A table of minimum direct gaps for crystals of two elements

The table lists the minimum direct gaps of 13 crystals of two elements, calculated with LDA in Elk 10.4.9. The calculations used crystal structures that had been relaxed beforehand with HSE06. The mean atomic mass is taken from the formula, so it is not an output of the calculations.

| crystal | minimum direct gap (eV) | mean atomic mass (u) |
|---|---|---|
| ZnTe (P6_3mc) | 0.92 | 96.5 |
| CdS (zinc blende) | 0.80 | 72.2 |
| WO3 (ReO3 type) | 1.60 | 58.0 |
| Rb2O (antifluorite) | 1.91 | 62.3 |
| Cu2O (Pn-3m) | 0.50 | 47.7 |
| CdSe (zinc blende) | 0.27 | 95.7 |
| InP (wurtzite) | 0.44 | 72.9 |
| GeTe (R3m) | 0.75 | 100.1 |
| BP (zinc blende) | 3.39 | 20.9 |
| PbSe (rock salt) | 0.26 | 143.1 |
| Cu2Se (Pn-3m) | 1.42 | 68.7 |
| BaO (NiAs type) | 2.43 | 76.7 |
| SiC (zinc blende) | 4.52 | 20.0 |

SiC has the largest minimum direct gap in the table, 4.52 eV, and PbSe has the smallest, 0.26 eV. As a tendency, the mean atomic mass decreases as the minimum direct gap increases, so crystals with a larger minimum direct gap mostly show a lower mean atomic mass. BaO and Cu2O break the pattern. The minimum direct gap is 2.43 eV for BaO and 0.50 eV for Cu2O, yet the mean atomic mass of BaO, 76.7 u, is higher than the 47.7 u of Cu2O.